### Tabulated Debye temperature and elastic constant C44 of crystals of three elements

Calculations with MACE-MPA-0+D3(BJ), carried out in MACE, provide the Debye temperature and elastic constant C44 of the 11 crystals of three elements listed below.

```
crystal                elastic Debye temperature (K)  C44 (GPa)
NbAg3Se4 (P-43m)                               148.7        6.2
HgZnTe2 (R3m)                                  159.3       13.2
GaBi3O6 (R3)                                   191.9       23.3
AlInSe3 (R32)                                  227.6       16.6
Ba3Lu2O6 (I4/mmm)                              277.1       34.0
Yb2SO (P4/mmm)                                 286.8       23.1
Al3AsP2 (I-4m2)                                457.8       59.0
Sc2CdO4 (spinel)                               460.3       74.9
TiNiSi (half-Heusler)                          518.6       85.7
ScAlO3 (R-3)                                   771.1      102.9
Li2MgO2 (P-3m1)                                892.5       97.3
```

At 102.9 GPa, the elastic constant C44 of ScAlO3 is the highest in this set. That of NbAg3Se4, at 6.2 GPa, is the lowest. The data indicate that elastic constant C44 and Debye temperature tend to increase together. A higher elastic constant C44 is mostly accompanied by a higher Debye temperature. This does not hold for GaBi3O6 and AlInSe3. The elastic constant C44 is 23.3 GPa for GaBi3O6 and 16.6 GPa for AlInSe3, whereas the Debye temperature is 191.9 K for GaBi3O6 and 227.6 K for AlInSe3, so that the Debye temperature of GaBi3O6 is lower.